**Results for crystals of space group P3m1: mean nearest-neighbour distance and density**

Listed are 6 crystals of space group P3m1 with their mean nearest-neighbour distance and density, as calculated in VASP with PBEsol. Mean atomic masses were taken from the formulas and were not a result of the calculations.

| crystal | mean atomic mass (u) | mean nearest-neighbour distance (Å) | density (g/cm³) |
|---|---|---|---|
| Ni2Pd5Si2Ge2 | 77.4 | 2.4163 | 8.86 |
| CdGeAsN | 68.5 | 2.0985 | 5.87 |
| Cd5PbSe3S3 | 91.9 | 2.5818 | 5.45 |
| Ge7Sn | 78.4 | 2.4756 | 5.38 |
| CsKHfF6 | 51.6 | 2.1917 | 4.83 |
| MgCo2O3 | 31.7 | 1.9277 | 4.70 |

The mean nearest-neighbour distance ranged from 1.9277 Å for MgCo2O3 to 2.5818 Å for Cd5PbSe3S3. Where the mean atomic mass was higher, the mean nearest-neighbour distance was mostly larger too. Against this tendency, CdGeAsN had a higher mean atomic mass than CsKHfF6 (68.5 u and 51.6 u) but a smaller mean nearest-neighbour distance (2.0985 Å and 2.1917 Å). Some of the crystals considered exist only on paper, and calculations of this kind do not show which of them can be made.